Lattice parameter a and net spin moment per atom for crystals of space group P4mm that contain cobalt

Calculated values of lattice parameter a and net spin moment per atom follow for 10 crystals of space group P4mm that contain cobalt. Method: PBE. Program: unnamed code.

```
crystal	a (Å)	net moment per atom (μB)
ScTaMnCo	3.09	0.046
ScTaFeCo	3.08	0.266
Co2CuAg	2.69	0.799
TiCo2Pd	2.76	0.876
FeCoNiPd	2.88	1.382
FeCo2Pd	2.64	1.636
Fe5CoPd3Rh	2.73	1.792
MnCo2Pd	2.75	1.845
Fe6Co6NiPt	2.85	2.005
MnFeCoNi	2.89	2.177
```

Knowing the lattice parameter a of a crystal in this table says little about its net spin moment per atom. Mean lattice parameter a: 2.75 Å for the 5 crystals that contain palladium, 2.92 Å for the rest.